## Iron vacancies: outward shift of the neighbours, defect formation energy and maximum shift of a host atom

The table lists the outward shift of the neighbours, defect formation energy and maximum shift of a host atom of 13 iron vacancies, calculated with MACE-MPA-0 in MACE.

| crystal | crystal structure | defect | mean outward shift of neighbours (Å) | defect formation energy (eV) | max. shift of a host atom (Å) |
|---|---|---|---|---|---|
| Fe2As | P4/nmm | Fe vacancy (12-fold site), cell of 23 atoms | 0.0 | 0.3 | 0.31 |
| FeSi | P2_13 | Fe vacancy, cell of 31 atoms | 0.0 | 0.3 | 0.15 |
| BaFe2As2 | I4/mmm | Fe vacancy, cell of 24 atoms | -0.1 | 0.5 | 0.11 |
| NaFeAs | P4/nmm | Fe vacancy, cell of 23 atoms | -0.1 | 0.5 | 0.21 |
| Al3Fe2 | I4/mmm | Fe vacancy, cell of 24 atoms | -0.1 | 0.7 | 0.11 |
| Fe2NiPt | Cmmm | Fe vacancy, cell of 31 atoms | 0.0 | 1.4 | 0.06 |
| FeCoNi | P3m1 | Fe vacancy, cell of 26 atoms | 0.0 | 1.5 | 0.05 |
| FeCo | R-3m | Fe vacancy, cell of 31 atoms | 0.0 | 1.6 | 0.06 |
| FeCo4 | I4/mmm | Fe vacancy, cell of 24 atoms | -0.1 | 1.8 | 0.14 |
| Al3FeCo4 | Im-3m | Fe vacancy, cell of 31 atoms | 0.0 | 1.9 | 0.03 |
| Fe3CoB2 | Fmm2 | Fe vacancy (next to 4 B, 3 Co and 8 Fe), +1.6% biaxial strain in the (010) plane, cell of 23 atoms | 0.0 | 2.0 | 0.08 |
| ZrFe2 | cubic Laves | Fe vacancy, cell of 23 atoms | 0.0 | 2.5 | 0.03 |
| Mg2FeH6 | Fm-3m | Fe vacancy, cell of 35 atoms | 0.1 | 4.9 | 0.09 |

As a rule, the maximum shift of a host atom is smaller where the defect formation energy is higher. The Fe vacancy in Mg2FeH6 and the Fe vacancy in FeCoNi run against the tendency. The Fe vacancy in Mg2FeH6 has the higher defect formation energy, 4.9 eV against 1.5 eV, yet the larger maximum shift of a host atom, 0.09 Å against 0.05 Å. The Fe vacancy in FeCo4 is also an exception: its defect formation energy is higher than that of the Fe vacancy in Fe2NiPt (1.8 eV against 1.4 eV), yet its maximum shift of a host atom, 0.14 Å, is larger than the 0.06 Å of the Fe vacancy in Fe2NiPt. Of the crystals, 3 contain arsenic. Their mean defect formation energy is 0.4 eV, against 1.9 eV for the rest. The energies given are for neutral defects, taking the pure elements as the source and sink of exchanged atoms.